## The formation energy, volume per atom and lattice parameter c of crystals of space group I4_1md that contain nitrogen

Using UPET and PET-OMat-S, I worked out the formation energy, volume per atom and lattice parameter c of 9 crystals of space group I4_1md that contain nitrogen. The results are gathered in the table. The mean atomic mass is not a result of the calculations. I read it off the formula.

```
crystal,formation energy (eV/atom),volume per atom (Å³),c (Å),mean atomic mass (u)
TiSiN,-0.50,11.44,7.712,30
VMnN,-0.57,10.58,8.195,40
TiNbCN,-1.07,10.63,8.846,42
ZrNbCN,-1.09,11.89,9.181,53
TiMoN,-0.86,12.37,8.426,53
NbN,-1.09,11.12,10.401,53
HfNbCN,-1.12,11.68,9.142,74
TiWN,-0.75,12.32,8.295,82
TaN,-1.15,10.96,10.303,97
```

The lattice parameters c range from 7.712 Å for TiSiN up to 10.401 Å for NbN. As a rule of thumb, the formation energy and the lattice parameter c pull in opposite directions here: where the formation energy is higher, the lattice parameter c tends to be smaller. The rule does not hold for NbN compared with HfNbCN. Its formation energy is higher (-1.09 eV/atom versus -1.12 eV/atom), but its lattice parameter c is larger (10.401 Å versus 9.142 Å). Averaging the lattice parameter c gives 8.320 Å for the 4 crystals that contain titanium and 9.444 Å for all the others. Consider TiNbCN 8.846 Å, ZrNbCN 9.181 Å, HfNbCN 9.142 Å. Each step swaps one element for the next one down its group, yet the lattice parameter c does not move the same way at every step.